Listed here are 9 crystals that contain gallium with their mean nearest-neighbour distance, elastic constant C13 and density. These are calculated values, obtained with PET-OMat-S in UPET, not measurements. The mean atomic mass is given from the formula of each crystal. No calculation of the structure enters it.

| crystal | mean nearest-neighbour distance (Å) | C13 (GPa) | mean atomic mass (u) | density (g/cm³) |
|---|---|---|---|---|
| Al2GaAs3 (I-4m2) | 2.48 | 45.89 | 58 | 4.1 |
| Ga2S3 (R-3c) | 2.42 | 47.45 | 47 | 4.2 |
| Ga2NiSe4 (I-42m) | 2.39 | 22.88 | 73 | 5.0 |
| Ga2CS (P6_3/mmc) | 2.30 | 45.48 | 46 | 5.6 |
| Ga2TlSb3 (I-4m2) | 2.75 | 29.57 | 118 | 6.0 |
| GaIn4N5 (R3m) | 2.12 | 66.58 | 60 | 6.5 |
| Ti2GaFe3 (P6_3/mmc) | 2.51 | 104.31 | 55 | 7.0 |
| TaGaSi (P3_212) | 2.64 | 92.13 | 93 | 9.8 |
| Al2GaPt2 (P3m1) | 2.54 | 103.09 | 103 | 10.4 |

The highest elastic constant C13 in the table belongs to Ti2GaFe3 (104.31 GPa). The lowest elastic constant C13 belongs to Ga2NiSe4 (22.88 GPa). Broadly, the elastic constant C13 follows the density: a higher density mostly goes with a higher elastic constant C13. One exception is Ga2TlSb3. Its density is higher than that of Ga2S3 (6.0 g/cm³ against 4.2 g/cm³), yet its elastic constant C13 is lower (29.57 GPa against 47.45 GPa). The same departure from the tendency also appears for Ga2NiSe4 and Al2GaAs3: the density of Ga2NiSe4 is higher (5.0 g/cm³ versus 4.1 g/cm³), but its elastic constant C13 is lower, at 22.88 GPa compared with 45.89 GPa.